## Crystals that contain oxygen: calculated minimum direct gap and maximum zone-centre phonon frequency without LO shift

Here are the minimum direct gap and maximum zone-centre phonon frequency without LO shift I calculated for 19 crystals that contain oxygen, using SCAN as implemented in VASP.

\begin{tabular}{lrr}
\hline
crystal & minimum direct gap (eV) & max. phonon at Γ, no LO shift (cm⁻¹) \\
\hline
SrO (rock salt) & 3.82 & 221 \\
ZnO (rock salt) & 2.90 & 237 \\
Sr4Sb2O (I4/mmm) & 1.43 & 310 \\
ZnO (zinc blende) & 1.06 & 380 \\
BaZrO3 (cubic perovskite) & 3.92 & 519 \\
BaTiO3 (R3m) & 3.03 & 532 \\
MgO (wurtzite) & 4.20 & 547 \\
Ag2O (Pn-3m) & 0.24 & 561 \\
TiGeO3 (cubic perovskite) & 2.43 & 577 \\
SrZrO3 (cubic perovskite) & 4.20 & 585 \\
HfSnO3 (P4mm) & 2.44 & 614 \\
Cu2O (Pn-3m) & 0.82 & 665 \\
HfO2 (P4\_2/nmc) & 5.36 & 687 \\
SrSnO3 (cubic perovskite) & 2.97 & 698 \\
Ba2ZrPbO6 (P4/mmm) & 1.18 & 707 \\
Ba2ZrSnO6 (P4/mmm) & 3.27 & 708 \\
BeO (zinc blende) & 8.55 & 719 \\
HfSnO4 (Cmmm) & 2.99 & 793 \\
TiGeO4 (Cmmm) & 1.67 & 838 \\
\hline
\end{tabular}

I looked for a link between the maximum zone-centre phonon frequency without LO shift and the minimum direct gap, but within this table there is none that stands out. If you separate out the 4 crystals that contain tin, their mean maximum zone-centre phonon frequency without LO shift is 703 cm⁻¹, against 539 cm⁻¹ for the remaining ones. Ba2ZrSnO6 and BeO have nearly the same maximum zone-centre phonon frequency without LO shift, 708 cm⁻¹ and 719 cm⁻¹, yet their minimum direct gaps differ clearly, at 3.27 eV and 8.55 eV. No crystal in the table has a maximum zone-centre phonon frequency without LO shift above that of TiGeO4, which is 838 cm⁻¹, or below that of SrO, which is 221 cm⁻¹.